Table of band gaps for crystals that contain selenium

The table lists the band gaps of 6 crystals that contain selenium, calculated with revPBE in Elk. Before the calculations reported here, each structure was relaxed using PBE+D3(BJ). The column of mean atomic mass is obtained directly from the composition. revPBE usually gives band gaps smaller than those measured.

| crystal | band gap (eV) | mean atomic mass (u) |
|---|---|---|
| Sb2Te2Se (R3m) | 0.192 | 115.5 |
| In2TeSe (R3m) | 0.146 | 109.1 |
| ReSeS (P-6m2) | 0.000 | 99.1 |
| Sc2Te2Se (R3m) | 0.447 | 84.8 |
| MoSeS (P-6m2) | 0.662 | 69.0 |
| Al2TeSe (R3m) | 0.908 | 65.1 |

No crystal in the table exceeds Al2TeSe in band gap (0.908 eV), and none falls below ReSeS (0.000 eV). The table shows a broad inverse relation between band gap and mean atomic mass: a larger band gap usually accompanies a lower mean atomic mass. A deviation: Sb2Te2Se has band gap 0.192 eV and mean atomic mass 115.5 u, while ReSeS has band gap 0.000 eV and mean atomic mass 99.1 u. Although the band gap of Sb2Te2Se is larger, its mean atomic mass is higher.